The table lists the change in volume per atom, distance to the site's neighbours and maximum atomic spin moment of 6 point defects in crystals that contain silicon. All values were calculated with PBEsol in VASP 6.6.1.

| crystal | crystal structure | defect | change in volume (%) | mean distance to neighbours (Å) | max. spin moment of an atom (μB) |
|---|---|---|---|---|---|
| NdMn2Si2 | I4/mmm | Ca-doped, cell of 25 atoms | -0.1 | 3.138 | 2.874 |
| Co3PtSi4 | R3 | 25% Ni | -0.4 | 2.586 | 0.296 |
| In2SiGeO7 | Cm | P-doped, cell of 33 atoms | 4.0 | 2.208 | 0.293 |
| Si2GeN4 | Pm | Sb-doped, cell of 28 atoms | 3.0 | 2.005 | 0.179 |
| MgSiN2 | P3m1 | Cu-doped, cell of 36 atoms | -1.0 | 1.975 | 0.348 |
| SiGeO4 | Pmn2_1 | 12.5% N | 1.6 | 1.858 | 0.563 |

The maximum atomic spin moment does not follow the distance to the site's neighbours in any clear way in this table. The 3 crystals that contain germanium have a mean distance to the site's neighbours of 2.024 Å. For the others, the mean is 2.566 Å. The distance to the site's neighbours is largest for Ca-doped NdMn2Si2, with 3.138 Å. It is smallest for SiGeO4 with 12.5% N, with 1.858 Å.